The table below collects the maximum atomic spin moment and formation energy for 18 crystals of space group C2 that contain oxygen, computed with PBE+U in VASP.

| crystal | max. spin moment of an atom (μB) | formation energy (eV/atom) |
|---|---|---|
| Sr3Ta2FeO9 | 3.74 | -3.22 |
| La8Fe4O17 | 4.22 | -3.13 |
| La3V5SnO14 | 1.88 | -2.87 |
| V2Cr2O3F9 | 2.90 | -2.84 |
| V3CrO6 | 2.94 | -2.48 |
| Ta2Zn2Fe2O9 | 3.75 | -2.44 |
| Mg2VFeO5 | 4.24 | -2.39 |
| Na3LiV4O12 | 0.00 | -2.39 |
| Li3V3NiO8 | 1.82 | -2.28 |
| V6FeMo2O18 | 3.71 | -2.24 |
| Li4Mn3GaO8 | 3.85 | -2.16 |
| Li7VFe4O12 | 4.25 | -2.11 |
| Mn4CrSbO8 | 4.59 | -2.08 |
| CrSb6P2O16 | 2.89 | -2.04 |
| Ba4Fe8CoO17 | 4.28 | -1.99 |
| SrCo2Sb2O7 | 2.93 | -1.82 |
| ZnCr2Co3O8 | 2.68 | -1.61 |
| CoAg5Si2O8 | 2.72 | -1.50 |

Knowing the formation energy of one of these crystals wouldn't let us guess its maximum atomic spin moment with any confidence. The 7 crystals that contain iron have a mean maximum atomic spin moment of 4.03 μB, and the rest a mean of 2.65 μB.

Calculations like these do not tell us whether every one of these crystals can actually be made, and some exist only on paper.